Here are 18 crystals of space group Amm2 with their formation energy and mean nearest-neighbour distance. None of these numbers were measured. They come from rev-vdW-DF2 calculations run in VASP 6.6.1. The mean atomic mass is bookkeeping. It follows from the formula of each crystal.

\begin{tabular}{lrrr}
\hline
crystal & formation energy (eV/atom) & mean atomic mass (u) & mean nearest-neighbour distance (Å) \\
\hline
K2ICl & -1.85 & 60.14 & 3.20 \\
Ti2I3Cl3 & -1.46 & 72.85 & 2.55 \\
Cr3CoS4Br4 & -0.81 & 55.23 & 2.37 \\
AlCuS2 & -0.61 & 38.66 & 2.35 \\
Pb2SeS & -0.57 & 131.36 & 2.78 \\
Sn6SeS5 & -0.57 & 79.29 & 2.63 \\
ZnPb5Se2S4 & -0.49 & 115.63 & 2.70 \\
Ag2ICl & -0.40 & 94.52 & 2.89 \\
SnPbTeS & -0.36 & 121.39 & 2.82 \\
SnPbTe2 & -0.31 & 145.28 & 2.99 \\
Ge2SeS & -0.28 & 64.07 & 2.46 \\
Pb2AsI & -0.20 & 154.06 & 2.96 \\
Cu2ICl & -0.19 & 72.36 & 2.51 \\
Au2ICl & -0.02 & 139.07 & 2.74 \\
AgAu3S8 & 0.04 & 79.61 & 2.35 \\
AlB5P6 & 0.11 & 22.24 & 1.89 \\
MgZnSn2H6 & 0.27 & 33.32 & 1.67 \\
LiSn2B4 & 0.44 & 41.09 & 1.93 \\
\hline
\end{tabular}

The mean atomic mass and the mean nearest-neighbour distance tend to rise together. Where the mean atomic mass is higher, the mean nearest-neighbour distance is usually larger too. The tendency does not hold for ZnPb5Se2S4 and K2ICl. With 115.63 u against 60.14 u, ZnPb5Se2S4 has the higher mean atomic mass, but with 2.70 Å against 3.20 Å, its mean nearest-neighbour distance is smaller.